Using MACE 0.3.16 with MACE-MPA-0+D3(BJ), distance to the site's neighbours and change in volume per atom were computed for 16 point defects in crystals that contain selenium, and these values make up the table below.

| crystal | crystal structure | defect | mean distance to neighbours (Å) | change in volume (%) |
|---|---|---|---|---|
| Ga2In2TeSe3 | P3m1 | Sb-doped, cell of 32 atoms | 2.77 | 0.447 |
| Sb2SeSI2 | Pmn2_1 | Si-doped, cell of 24 atoms | 2.30 | -0.990 |
| InSe | R3m | B-doped, cell of 28 atoms | 2.21 | -1.641 |
| In3SbSe4S2 | Cm | 8.33% As | 2.70 | -0.279 |
| MoSe2 | P6_3/mmc | 12.5% V | 2.49 | -0.177 |
| Ga3InTe2Se2 | P3m1 | Al-doped, cell of 32 atoms | 2.46 | -1.115 |
| Ga4Se3S | P3m1 | 16.7% I | 2.86 | 0.098 |
| GaInSeS | P3m1 | As-doped, cell of 32 atoms | 2.59 | 0.828 |
| Zn2CdHgSe2S2 | Pm | In-doped, cell of 32 atoms | 2.54 | -0.315 |
| Zn2CdHgTe2Se2 | Pm | 12.5% Sb | 2.95 | 1.886 |
| Sb4Te5Se | R-3m | Pb-doped, cell of 30 atoms | 3.10 | 0.806 |
| Ga6In2Se5S3 | P3m1 | 5.56% Cd | 2.64 | 0.764 |
| Zr2Hf3SeS9 | Cm | P-doped, cell of 30 atoms | 2.54 | -0.752 |
| MoSeS | R3m | 14.3% Cl | 2.52 | 0.715 |
| SiSe2 | Ibam | Bi-doped, cell of 48 atoms | 2.79 | 2.547 |
| Zn6SeS5 | P3m1 | Ga-doped, cell of 36 atoms | 2.31 | -0.156 |

If the rows are compared pairwise, the one with the larger change in volume per atom usually also has the larger distance to the site's neighbours. Compare As-doped GaInSeS with Ga4Se3S with 16.7% I. With 0.828 % against 0.098 %, As-doped GaInSeS has the larger change in volume per atom, and still its distance to the site's neighbours is smaller: 2.59 Å against 2.86 Å. Averaged over the 4 crystals that contain tellurium, the distance to the site's neighbours comes to 2.82 Å, compared with 2.54 Å for the rest. The distance to the site's neighbours ranges from 2.21 Å for B-doped InSe up to 3.10 Å for Pb-doped Sb4Te5Se.